# Formation energy and effective electron mass in crystals of space group P-4m2

I ran MS2 calculations in GPAW 26.7.0 for 9 crystals of space group P-4m2, and the table collects the resulting formation energy and effective electron mass.

```
crystal	formation energy (eV/atom)	electron mass (mₑ)
LiInTe2	-0.647	0.2
GaInP2	-0.305	0.1
Na2InCuP2	-0.287	0.1
MgHgS2	-0.881	0.2
InBN2	0.014	0.2
Na2LiInP2	-0.536	0.1
CuAgCl2	-0.311	0.2
InBP2	0.025	0.3
ScInN2	-0.811	0.3
```

I looked for a link between the formation energy and the effective electron mass in these crystals and did not find a clear one.